### The band gap and ionisation energy of films that contain aluminium

The following data cover 6 films that contain aluminium. Their band gap and ionisation energy were calculated with rVV10, using Quantum ESPRESSO 7.5. Each structure had first been relaxed with PBEsol.

| crystal | crystal structure | film | band gap (eV) | ionisation energy (eV) |
|---|---|---|---|---|
| Al2SbAs(110) | – | 8 Å, Sb at the surface | 0.5 | 4.79 |
| Al2CS(11-20) | R3m | 6.9 Å | 1.2 | 4.97 |
| Al2InP3(100) | I-4m2 | 7.9 Å | 1.3 | 5.60 |
| Al2AsP(110) | – | 8 Å, P at the surface | 1.2 | 5.63 |
| AlN(10-10) | wurtzite | 8.1 Å | 2.5 | 5.81 |
| AlAs(110) | – | 8 Å, As at the surface | 1.1 | 5.45 |

Where the band gap is larger, the ionisation energy is generally higher too. The tendency does not hold for Al2CS(11-20) and AlAs(110). Here the crystal with the larger band gap, Al2CS(11-20) (1.2 eV against 1.1 eV), has the lower ionisation energy (4.97 eV against 5.45 eV). Of the crystals listed, AlN(10-10) has the largest band gap (2.5 eV) and Al2SbAs(110) the smallest band gap (0.5 eV).